## A table of effective hole mass and mean nearest-neighbour distance for crystals of space group P-31m

The values in the table are the effective hole mass and mean nearest-neighbour distance of 9 crystals of space group P-31m, each calculated with rev-vdW-DF2 in VASP.

```
crystal,hole mass (mₑ),mean nearest-neighbour distance (Å)
CaSb2O6,3.206,2.06
ZrGeCl6,0.887,2.51
ZrSnCl6,0.751,2.53
ZrPt2S6,0.718,2.43
Zr2HfS6,0.704,2.55
TiPt2S6,0.503,2.41
AlSnTe3,0.475,2.80
AlGeTe3,0.309,2.62
ScSiTe3,0.275,2.57
```

The mean nearest-neighbour distance ranged from 2.06 Å for CaSb2O6 to 2.80 Å for AlSnTe3. Crystals with a larger effective hole mass mostly had a smaller mean nearest-neighbour distance. Not every pair followed this tendency. ZrSnCl6 had the larger effective hole mass (0.751 mₑ against 0.503 mₑ for TiPt2S6), yet its mean nearest-neighbour distance was larger: 2.53 Å against 2.41 Å.